Values of density of states near the Fermi level and density across crystals of space group Pmm2

Below are calculated density of states near the Fermi level and density for 9 crystals of space group Pmm2. The method throughout is PBEsol, and the code is the unnamed code.

```
crystal     DOS within 0.2 eV of the Fermi level (states/eV per atom)  density (g/cm³)
NbSn2SbO6                                                       0.238              6.1
NbWCN                                                           0.116             11.9
MnFeCo2Ni4                                                      0.986              9.0
NbVN2                                                           0.135              7.5
Al2CdAg5                                                        0.255              8.8
CuPtMo2                                                         0.591             13.2
AgPtW2                                                          0.526             18.1
RbCeSeO                                                         1.496              4.4
Zn6GeSn                                                         0.323              7.2
```

Of all the entries, AgPtW2 has the highest density, at 18.1 g/cm³, and RbCeSeO has the lowest, at 4.4 g/cm³. In this table, the density and the density of states near the Fermi level show no clear relation to each other.